**Films with (110) faces: ionisation energy and band gap**

Data: ionisation energy and band gap of 8 films with (110) faces, each value calculated in VASP 6.6.1 with PBEsol. The crystal structures had been relaxed with PBE beforehand.

```
crystal        crystal structure                    film  ionisation energy (eV)  band gap (eV)
GaAs(110)            zinc blende                  22.4 Å                     4.9          0.497
SiC(110)             zinc blende        15.5 Å, H-capped                     5.0          1.565
LiI(110)                       –  11 Å, I at the surface                     5.8          3.576
ZnGeP2(110)                I-42d                   7.8 Å                     5.3          0.667
CdF2(110)               fluorite                   7.7 Å                     7.5          2.688
SiS2(110)                      –  10 Å, S at the surface                     6.7          2.420
RbNaTiF6(110)              F-43m                   9.0 Å                     8.3          4.148
AgGaS2(110)                I-42d                   4.1 Å                     6.4          2.423
```

The largest band gap belongs to RbNaTiF6(110) (4.148 eV), the smallest band gap to GaAs(110) (0.497 eV). In most cases, a crystal whose ionisation energy is higher also has a larger band gap. Compare SiS2(110) with LiI(110): the ionisation energy is 6.7 eV and 5.8 eV, so SiS2(110) has the higher ionisation energy. The band gap of SiS2(110) (2.420 eV) is nevertheless smaller than that of LiI(110) (3.576 eV).